Crystals that contain strontium: calculated formation energy and volume per atom

The following table gathers calculated values of the formation energy and volume per atom for 10 crystals that contain strontium. All of them come from PBE+D3 calculations carried out in SIESTA.

\begin{tabular}{lrrr}
\hline
crystal & structure & formation energy (eV/atom) & volume per atom (Å³) \\
\hline
Ba2Sr3CdO6 & Pmm2 & -2.649 & 17.8 \\
Sr2H3NO6 & P-62m & -1.718 & 11.3 \\
Ba3Sr2CdO6 & Pmmm & -2.558 & 18.7 \\
BaSrO4 & Pmmn & -2.060 & 15.6 \\
BaSrH3NO6 & P-6 & -1.702 & 12.3 \\
BaSrO4 & P4/mmm & -2.035 & 15.7 \\
Sr5CdO6 & Pmmm & -2.765 & 16.4 \\
Ba4SrCdO6 & Pmmm & -2.566 & 19.1 \\
Sr3CdF8 & Pm-3m & -3.713 & 15.8 \\
SrO2 & I4/mmm & -2.070 & 14.4 \\
\hline
\end{tabular}

In this set, no crystal exceeds BaSrH3NO6 in formation energy (-1.702 eV/atom), and none falls below Sr3CdF8 (-3.713 eV/atom). Crystals with a higher formation energy mostly show a smaller volume per atom, even if a few do not follow this pattern. One exception is Ba3Sr2CdO6: its formation energy of -2.558 eV/atom is higher than that of Sr3CdF8 (-3.713 eV/atom), but its volume per atom, 18.7 Å³, is larger than the 15.8 Å³ of Sr3CdF8. The 5 crystals that contain cadmium have a mean formation energy of -2.850 eV/atom, the others one of -1.917 eV/atom.